The table below lists lattice parameter c and Grüneisen parameter for 10 crystals of space group I4_1/a. All values were calculated at the PBEsol level with VASP.

| crystal | c (Å) | Grüneisen parameter at 300 K |
|---|---|---|
| CaMoS4 | 14.8628 | 1.042 |
| BaWO4 | 12.5263 | 1.140 |
| WPbO4 | 11.9082 | 1.427 |
| SrWO4 | 11.8425 | 1.136 |
| LaAsO4 | 11.7642 | 1.188 |
| NaIO4 | 11.7248 | 1.444 |
| BiVO4 | 11.5694 | 1.782 |
| CaWO4 | 11.2531 | 1.065 |
| ZrSiO4 | 10.4634 | 1.109 |
| HfGeO4 | 10.4353 | 1.043 |

The largest Grüneisen parameter in the table belongs to BiVO4 (1.782), the smallest to CaMoS4 (1.042). The lattice parameter c and the Grüneisen parameter show no consistent trend with respect to each other here. For the series CaWO4 1.065, SrWO4 1.136, BaWO4 1.140, in which only one element changes down its group, each step raises the Grüneisen parameter. With almost equal lattice parameters c, 11.7248 Å for NaIO4 and 11.5694 Å for BiVO4, the two crystals differ clearly in Grüneisen parameter, at 1.444 and 1.782.